Results for crystals that contain tellurium: densities of states near the Fermi level

The table below lists the densities of states near the Fermi level of 8 crystals that contain tellurium, calculated with LDA in SIESTA 5.4.2. Before these calculations, all structures were relaxed using PBE+D3(BJ). The mean atomic mass is not a result of the calculations. It follows directly from the chemical formula.

| crystal | structure | mean atomic mass (u) | DOS within 0.2 eV of the Fermi level (states/eV per atom) |
|---|---|---|---|
| AlInTeSe2 | Cm | 85.5 | 0.15 |
| ZrTeSe | P3m1 | 99.3 | 0.25 |
| Pt2TeSe2S | P3m1 | 118.0 | 0.32 |
| Ti3Te2S4 | P-3m1 | 58.6 | 0.40 |
| TaWTeS3 | P3m1 | 98.1 | 0.42 |
| NbWTeSe3 | P3m1 | 106.9 | 0.68 |
| TaBiTe4 | P-6m2 | 150.1 | 0.86 |
| NbBiTe4 | P-6m2 | 135.4 | 0.86 |

The 4 crystals that contain selenium have a mean density of states near the Fermi level of 0.35 states/eV per atom, compared with 0.64 states/eV per atom for the others. As the density of states near the Fermi level becomes higher, the mean atomic mass mostly becomes higher too, with some exceptions.

The trend does not hold everywhere. Compare Ti3Te2S4 and ZrTeSe, with a density of states near the Fermi level of 0.40 states/eV per atom and 0.25 states/eV per atom respectively. Although Ti3Te2S4 has the higher density of states near the Fermi level, its mean atomic mass of 58.6 u is lower than the 99.3 u found for ZrTeSe. A further exception is TaWTeS3 compared with Pt2TeSe2S: TaWTeS3 has the higher density of states near the Fermi level (0.42 states/eV per atom against 0.32 states/eV per atom), yet its mean atomic mass is lower (98.1 u against 118.0 u).